Calculated mean nearest-neighbour distance and density of crystals of space group C2/m

The table holds calculated mean nearest-neighbour distance and density of 17 crystals of space group C2/m. Method: CHGNet 0.3.0. Program: the chgnet package. Unlike the other values, the mean atomic mass is fixed by the formula.

| crystal | mean atomic mass (u) | mean nearest-neighbour distance (Å) | density (g/cm³) |
|---|---|---|---|
| Li2TiCoO4 | 23.1 | 2.03 | 4.09 |
| Mn2P2O7 | 25.8 | 1.66 | 3.60 |
| NaMnO2 | 27.5 | 2.07 | 4.04 |
| NbAlO4 | 30.6 | 1.88 | 4.16 |
| CaCd2C3N6 | 32.1 | 1.53 | 3.77 |
| Zr3SiO8 | 35.8 | 1.93 | 5.04 |
| Mn4AlGaB4 | 36.0 | 2.02 | 6.34 |
| HfTi2NbO8 | 41.3 | 2.01 | 5.89 |
| NbO2 | 41.6 | 1.96 | 4.95 |
| AlCo | 43.0 | 2.41 | 5.89 |
| La4B2N5 | 58.8 | 1.94 | 6.44 |
| Al3Ir | 68.3 | 2.60 | 7.63 |
| Gd2O3 | 72.5 | 2.29 | 8.13 |
| Ba2CuAg3O4 | 72.6 | 2.12 | 6.35 |
| TiTa2C3 | 74.3 | 2.20 | 11.26 |
| TaWSi4 | 79.5 | 2.61 | 9.31 |
| CoCuAu2 | 129.1 | 2.70 | 14.19 |

A larger mean nearest-neighbour distance mostly goes with a higher density. Compare NaMnO2 and La4B2N5. For NaMnO2, the mean nearest-neighbour distance is 2.07 Å, for La4B2N5 it is 1.94 Å. So the mean nearest-neighbour distance of NaMnO2 is larger. But the density of NaMnO2, 4.04 g/cm³, is lower than that of La4B2N5, 6.44 g/cm³. CoCuAu2 has the largest mean nearest-neighbour distance in the table, 2.70 Å. The smallest mean nearest-neighbour distance belongs to CaCd2C3N6, with 1.53 Å. These calculations do not show whether all of these crystals can be made. Some exist only on paper.